Here we have 6 films that contain chlorine. For each one, the minimum direct gap, ionisation energy and electron affinity were calculated with LDA in CP2K. All structures had already been relaxed with r2SCAN. The values here were calculated on those structures.

```
crystal         crystal structure                               film  minimum direct gap (eV)  ionisation energy (eV)  electron affinity (eV)
Na3BrCl2(110)              I4/mmm                              5.7 Å                      4.7                     7.0                     2.4
CsAgCl2(001)                 Cmcm                             11.1 Å                      2.4                     5.6                     3.3
Mg2PCl(11-20)               P-6m2                              6.7 Å                      1.4                     5.1                     3.9
Cs2SnCl6(111)               Fm-3m                             17.9 Å                      2.6                     6.9                     4.3
CdHClO(11-20)              P6_3mc                              3.7 Å                      3.4                     7.8                     4.4
Si2Ge2Cl(0001)                  –  13 Å, H-capped, Cl at the surface                      0.6                     6.0                     5.6
```

In the table, Na3BrCl2(110) has the largest minimum direct gap. That value is 4.7 eV. At the other end sits Si2Ge2Cl(0001), with 0.6 eV. The minimum direct gap and the ionisation energy tend to move together. A larger minimum direct gap usually comes with a higher ionisation energy. There can be exceptions. Not every pair follows this. For Na3BrCl2(110), the minimum direct gap is 4.7 eV, above the 3.4 eV of CdHClO(11-20). But the ionisation energy of Na3BrCl2(110) is 7.0 eV, which is lower than the 7.8 eV of CdHClO(11-20).